Listed: formation energy and lattice parameter a of 9 crystals of space group Fd-3m, computed with r2SCAN+SOC in the unnamed plane-wave code. The mean atomic mass is not a calculated result. It follows from the formula.

| crystal | formation energy (eV/atom) | a (Å) | mean atomic mass (u) |
|---|---|---|---|
| Sc2C | -0.64 | 9.4667 | 34 |
| Zr2C | -0.79 | 9.4276 | 65 |
| Ta2C | -0.56 | 8.7278 | 125 |
| Ti2C | -0.80 | 8.6207 | 36 |
| NaIn | -0.25 | 7.3253 | 69 |
| TaW | -0.06 | 6.4490 | 182 |
| TiW | -0.01 | 6.3552 | 116 |
| WMo | 0.01 | 6.3208 | 140 |
| VW | -0.07 | 6.1546 | 117 |

At 0.01 eV/atom, the formation energy of WMo is the highest in the table. The lowest is that of Ti2C, at -0.80 eV/atom. A larger lattice parameter a mostly goes with a lower formation energy here. The trend is not followed by Sc2C and Ti2C. The lattice parameter a of Sc2C is larger (9.4667 Å, against 8.6207 Å for Ti2C), while the formation energy of Sc2C, at -0.64 eV/atom, is higher than the -0.80 eV/atom of Ti2C. The 4 crystals that contain carbon have a mean formation energy of -0.70 eV/atom, the others a mean of -0.08 eV/atom.